**The maximum atomic spin moment and density of states near the Fermi level of point defects in crystals that contain vanadium**

What follows is a set of 15 point defects in crystals that contain vanadium, with the maximum atomic spin moment and density of states near the Fermi level of each worked out by calculation with r2SCAN in the unnamed plane-wave code. The crystal structures had already been relaxed with PBEsol before these calculations were made.

| crystal | crystal structure | defect | max. spin moment of an atom (μB) | DOS within 0.4 eV of the Fermi level (states/eV per atom) |
|---|---|---|---|---|
| Ta2V3Mn | R-3m | Mn-on-Ta antisite, cell of 24 atoms | 3.5 | 0.62 |
| TiVC2 | P4/mmm | Mn-doped, cell of 32 atoms | 2.3 | 0.40 |
| V3CrO8 | Cmmm | Sc-doped, cell of 24 atoms | 2.1 | 0.21 |
| Nb4VSe8 | P6_3/mmc | Se vacancy (3-fold site), cell of 25 atoms | 1.9 | 0.33 |
| Ti5VO10 | Amm2 | 10% N | 1.7 | 0.34 |
| Zr3Hf2VN6 | C2 | Zr vacancy (site 1 of 3), cell of 35 atoms | 1.6 | 0.28 |
| NbVO4 | P2_1/c | O vacancy (next to 1 Nb and 2 V), cell of 35 atoms | 1.5 | 0.29 |
| Hf5VC2N4 | Cm | Ti-doped, cell of 36 atoms | 1.5 | 0.24 |
| V3As2Se3 | P-62m | Te-doped, cell of 24 atoms | 1.5 | 0.48 |
| Sr2VO4 | I4/mmm | V interstitial, cell of 36 atoms | 1.4 | 0.21 |
| Nb2VWO8 | Cmm2 | Nb vacancy (site 2 of 2), cell of 23 atoms | 1.2 | 0.13 |
| NbV3O8 | C2/m | Ta-doped, cell of 48 atoms | 1.1 | 0.39 |
| Ti3VO8 | Cmmm | H interstitial, cell of 25 atoms | 1.0 | 0.18 |
| TiV3O8 | P2/m | 8.33% Sc | 0.9 | 0.35 |
| NbVIr2O8 | Pmmm | F-doped, cell of 24 atoms | 0.9 | 0.37 |

- Of all the crystals here, the Mn-on-Ta antisite in Ta2V3Mn has the highest density of states near the Fermi level, at 0.62 states/eV per atom, and the Nb vacancy in Nb2VWO8 the lowest density of states near the Fermi level, at 0.13 states/eV per atom.
- The density of states near the Fermi level and the maximum atomic spin moment show no clear relation to each other here.
- The 9 crystals that contain oxygen have a mean density of states near the Fermi level of 0.27 states/eV per atom, against 0.39 states/eV per atom for the rest.